I run PET-OMat-S calculations in UPET 0.3.1 for 14 lead-doped crystals, and the table shows the resulting change in volume per atom and distance to the site's neighbours.

```
crystal,crystal structure,defect,change in volume (%),mean distance to neighbours (Å)
AgAu3,Cu3Au type,"Pb-doped, cell of 32 atoms",1.81,3.03
Nb6AlGa,Pm-3,"Pb-doped, cell of 32 atoms",1.46,3.02
Cr2CdSe4,spinel,"Pb-doped, cell of 28 atoms",3.43,2.89
AlGaSbAs,Pmm2,"Pb-doped, cell of 32 atoms",2.24,2.86
Ga2Ag2TeS3,C2,"Pb-doped, cell of 32 atoms",2.68,2.84
SnS,Pnma,"Pb-doped, cell of 32 atoms",0.55,2.80
GaInAs2,P-4m2,"Pb-doped, cell of 32 atoms",2.41,2.78
GaIn4P5,R3m,"Pb-doped, cell of 30 atoms",1.20,2.66
Ga2InP3,P3m1,"Pb-doped, cell of 24 atoms",3.36,2.66
AlNi,CsCl type,"Pb-doped, cell of 32 atoms",3.00,2.63
Lu2O3,P-3m1,"Pb-doped, −1.5% biaxial strain in the (0001) plane, cell of 30 atoms",1.78,2.47
Ba2TaAlO6,P4/mmm,"Pb-doped, cell of 40 atoms",10.44,2.39
ScPO4,I-4,"Pb-doped, cell of 24 atoms",-6.60,2.26
InN,wurtzite,"Pb-doped, cell of 36 atoms",1.08,2.24
```

Pb-doped InN has the smallest distance to the site's neighbours, 2.24 Å, and Pb-doped AgAu3 the largest, 3.03 Å. In this table, the change in volume per atom does not follow the distance to the site's neighbours in any clear way. The crystals that contain oxygen (3 of them) have a mean distance to the site's neighbours of 2.37 Å, the others one of 2.76 Å. Nearly the same distance to the site's neighbours, 2.26 Å for Pb-doped ScPO4 and 2.24 Å for Pb-doped InN, comes here with clearly different values of change in volume per atom: −6.60 % and 1.08 %.